**Table of density of states near the Fermi level and work function for films with (100) faces**

Below are the density of states near the Fermi level and work function of 7 films with (100) faces. Every value was computed with PBEsol using GPAW with local orbitals. Before these calculations, all structures had been relaxed using PBE.

\begin{tabular}{lrrrr}
\hline
crystal & crystal structure & film & DOS within 0.2 eV of the Fermi level (states/eV per atom) & work function (eV) \\
\hline
In5Bi3Sb2(100) & – & 12 Å, Sb at the surface & 0.43 & 4.25 \\
HfIrSi2(100) & Pmn2\_1 & 12.1 Å & 0.43 & 4.55 \\
Pt2SiGe(100) & Pmn2\_1 & 5.5 Å & 0.47 & 4.87 \\
HfTiSi2(100) & – & 7 Å, Ti at the surface & 0.60 & 3.84 \\
Hf2TiVSi4(100) & – & 7 Å, V at the surface & 0.65 & 4.07 \\
Hf2TiNbSi4(100) & – & 7 Å, Nb at the surface & 0.66 & 4.02 \\
BaSn(100) & Cmcm & 8.1 Å & 1.14 & 3.12 \\
\hline
\end{tabular}

There is a general tendency here: where the density of states near the Fermi level is higher, the work function is usually smaller. One exception is Pt2SiGe(100) against In5Bi3Sb2(100): Pt2SiGe(100) has the higher density of states near the Fermi level (0.47 states/eV per atom against 0.43 states/eV per atom), yet its work function is larger, at 4.87 eV compared with 4.25 eV.